Calculations with PBE in VASP 6.6.1 provided the formation energy and volume per atom of 13 crystals that contain selenium, which are listed in the table below. The mean atomic mass requires no calculation, since it is determined by the formula alone.

| crystal | structure | formation energy (eV/atom) | volume per atom (Å³) | mean atomic mass (u) |
|---|---|---|---|---|
| Pb4Te3Se | Pm-3m | -0.427 | 34.2 | 161.3 |
| InBiSb2Te4Se2 | Pm | -0.233 | 33.3 | 123.6 |
| Cd2TeSe | P-4m2 | -0.527 | 32.9 | 107.8 |
| Cd6Te3SeS2 | P31m | -0.506 | 31.6 | 100.0 |
| Ga4Tl4Te6SeS | Amm2 | -0.411 | 31.0 | 123.3 |
| Ti2Tl2AsPSe10 | Cm | -0.539 | 30.6 | 87.5 |
| Pb4TeSeS2 | P2/m | -0.496 | 29.8 | 137.4 |
| HoMn3InSe6 | P1 | -0.972 | 27.7 | 83.5 |
| Sn2PbSeS2 | Cmcm | -0.457 | 26.6 | 98.0 |
| Nd3GaFeSe7 | P6_3 | -1.595 | 25.1 | 92.6 |
| Zr2HfTiSe8 | P-42m | -1.004 | 23.6 | 86.7 |
| Ta2SeC | P-6m2 | -0.410 | 14.5 | 113.2 |
| MoSe2O9 | P-3m1 | -0.579 | 12.7 | 33.2 |

A crystal with a higher formation energy usually also has a higher mean atomic mass, with some exceptions. The trend does not hold for Ta2SeC and Pb4TeSeS2. Although the formation energy of Ta2SeC is higher, at -0.410 eV/atom compared with -0.496 eV/atom, its mean atomic mass is lower: 113.2 u against 137.4 u. Likewise, MoSe2O9 has a higher formation energy than Nd3GaFeSe7 (-0.579 eV/atom versus -1.595 eV/atom), while its mean atomic mass is lower, at 33.2 u against 92.6 u.